The volume per atom and bulk modulus of 10 crystals of four elements were obtained from PBEsol calculations performed with VASP and are collected in the table.

| crystal | volume per atom (Å³) | bulk modulus (GPa) |
|---|---|---|
| Cd2Hg3Te3Se2 (Imm2) | 32.07 | 45 |
| AlGaIn2Sb4 (R3m) | 31.76 | 47 |
| MgHgSn2As4 (I-4) | 27.87 | 53 |
| Cd4TeSeS2 (I-4) | 27.78 | 54 |
| Ca2ZrSnS6 (P2_1/c) | 21.65 | 68 |
| AlGaInN3 (Cm) | 12.32 | 171 |
| Y3ScGa2N6 (C2/m) | 12.20 | 182 |
| Li2TaBiO6 (R3) | 11.05 | 119 |
| Sc2AlInN4 (Pmmm) | 10.89 | 209 |
| Mg2AlGa3O8 (R-3m) | 10.22 | 180 |

A larger volume per atom is, in most cases, accompanied by a lower bulk modulus. AlGaInN3 goes against this: its volume per atom is larger than that of Li2TaBiO6 (12.32 Å³ against 11.05 Å³), yet its bulk modulus is higher (171 GPa against 119 GPa). For the 3 entries that contain nitrogen, the volume per atom averages 11.80 Å³. The remaining entries average 23.20 Å³. The volume per atom of Li2TaBiO6, 11.05 Å³, is close to that of Sc2AlInN4, 10.89 Å³. The bulk modulus, however, is 119 GPa for Li2TaBiO6 and 209 GPa for Sc2AlInN4.